For 14 elemental crystals, the volume per atom and density were calculated with vdW-DF-C09, using SIESTA. The results are given in the following table.

| crystal | volume per atom (Å³) | density (g/cm³) |
|---|---|---|
| Sn (P6_3/mmc) | 35.61 | 5.54 |
| Bi (R-3m) | 34.84 | 9.96 |
| Te (P3_121) | 32.29 | 6.56 |
| Sb (fcc) | 27.13 | 7.45 |
| In (R-3m) | 26.51 | 7.19 |
| Ge (P6_3/mmc) | 23.69 | 5.09 |
| Si (P6_3/mmc) | 20.61 | 2.26 |
| Li (hcp) | 20.35 | 0.57 |
| Ge (Pm-3m) | 19.84 | 6.08 |
| Si (R-3) | 18.29 | 2.55 |
| Ta (hcp) | 18.18 | 16.53 |
| P (P4_2/mnm) | 17.24 | 2.98 |
| Ru (bcc) | 13.91 | 12.07 |
| Ru (hcp) | 13.43 | 12.49 |

Among these crystals, Ru (hcp) had the smallest volume per atom (13.43 Å³) and Sn the largest (35.61 Å³). No clear relation between the density and the volume per atom was evident in this table. Density was obtained as the mean atomic mass divided by the volume per atom. With the mass in u and the volume in Å³, the quotient was multiplied by 1.6605 to give g/cm³.